# Calculated values of Young's modulus and lattice parameter a for crystals of space group Pm-3 that contain molybdenum

I ran PET-MAD-S 1.6 calculations in UPET for 10 crystals of space group Pm-3 that contain molybdenum, and the table gives the Young's modulus and lattice parameter a that came out of them.

| crystal | Young's modulus (GPa) | a (Å) |
|---|---|---|
| Nb7Mo | 131 | 5.238 |
| AlMo6Sn | 293 | 5.029 |
| Al7Mo | 160 | 5.008 |
| IrMo7 | 257 | 4.991 |
| PtIrMo6 | 201 | 4.977 |
| AlPtMo6 | 329 | 4.966 |
| RhIrMo6 | 211 | 4.961 |
| AlIrMo6 | 293 | 4.956 |
| AlGaMo6 | 294 | 4.949 |
| AlMo6Ge | 307 | 4.947 |

As a tendency, the lattice parameter a falls as the Young's modulus rises in this table. AlMo6Sn and PtIrMo6 go against this: with 293 GPa against 201 GPa, AlMo6Sn has the higher Young's modulus, while its lattice parameter a (5.029 Å) is larger than that of PtIrMo6 (4.977 Å). Averaged over the 6 crystals that contain aluminium, the Young's modulus is 279 GPa, compared with 200 GPa for the remaining crystals.